Crystals that contain aluminium: bulk modulus and minimum optical phonon frequency

Listed here are bulk modulus and minimum optical phonon frequency for 11 crystals that contain aluminium. They were obtained from calculations with VASP at the PBE level.

| crystal | bulk modulus (GPa) | min. optical phonon at Γ (cm⁻¹) |
|---|---|---|
| TaMnAlCo (F-43m) | 211.3 | 199.02 |
| Al2InN3 (Cmc2_1) | 168.7 | 125.86 |
| NbAl5 (P6_322) | 105.5 | 119.62 |
| AlGaPN (R3m) | 100.7 | 116.41 |
| Al2CuAg (Pmm2) | 99.1 | 88.90 |
| Al3AsP2 (Pmn2_1) | 77.3 | 80.28 |
| AlGa2As3 (Imm2) | 63.4 | 75.96 |
| AlGaCu2O4 (P-3m1) | 158.3 | 60.99 |
| GaAlSb2 (Pmn2_1) | 47.5 | 52.68 |
| Al4Sb3As (P3m1) | 52.2 | 41.82 |
| AlInCu2S4 (P-3m1) | 65.6 | 17.75 |

Of the crystals listed, TaMnAlCo has the highest minimum optical phonon frequency, at 199.02 cm⁻¹, and AlInCu2S4 the lowest, at 17.75 cm⁻¹. A higher minimum optical phonon frequency mostly goes with a higher bulk modulus in this set. A counterexample is Al2CuAg against AlGaCu2O4: its minimum optical phonon frequency is higher (88.90 cm⁻¹ against 60.99 cm⁻¹), but its bulk modulus of 99.1 GPa is lower than the 158.3 GPa of AlGaCu2O4. Splitting the table by whether the crystals contain copper gives mean minimum optical phonon frequencies of 55.88 cm⁻¹ for those 3 crystals and 101.46 cm⁻¹ for the others.

It is not shown here that all of these crystals are obtainable. Several may exist only on paper.